Point defects in crystals that contain nitrogen and their computed density of states near the Fermi level and change in volume per atom

Here is what I got for 7 point defects in crystals that contain nitrogen. The table lists their density of states near the Fermi level and change in volume per atom, all calculated with PBE in VASP 6.6.1.

| crystal | crystal structure | defect | DOS within 0.4 eV of the Fermi level (states/eV per atom) | change in volume (%) |
|---|---|---|---|---|
| TaNbCN | P3m1 | 11.1% F, −2.4% biaxial strain in the (0001) plane | 0.507 | 0.79 |
| NbCrN | P4/nmm | 25% Cu, −1.2% biaxial strain in the (001) plane | 0.476 | 1.14 |
| TaNb2CN2 | P3m1 | 12.5% Bi | 0.419 | 3.76 |
| CaN2 | I4/mmm | 25% C | 0.369 | 4.86 |
| Ti2CN | R-3m | 12.5% Zr | 0.324 | 3.82 |
| MoN | P6_3/mmc | 25% Sn | 0.304 | 14.95 |
| In2AsN | P3m1 | 25% Si | 0.182 | 6.87 |

As a rough trend, the entries with a higher density of states near the Fermi level have a smaller change in volume per atom. One case that doesn't fit is CaN2 with 25% C compared with Ti2CN with 12.5% Zr. The density of states near the Fermi level of CaN2 with 25% C is 0.369 states/eV per atom and that of Ti2CN with 12.5% Zr is 0.324 states/eV per atom, but the change in volume per atom of CaN2 with 25% C (4.86 %) is larger than the 3.82 % of Ti2CN with 12.5% Zr. Averaged over the 3 crystals that contain niobium, the density of states near the Fermi level is 0.467 states/eV per atom. For the rest it is 0.295 states/eV per atom.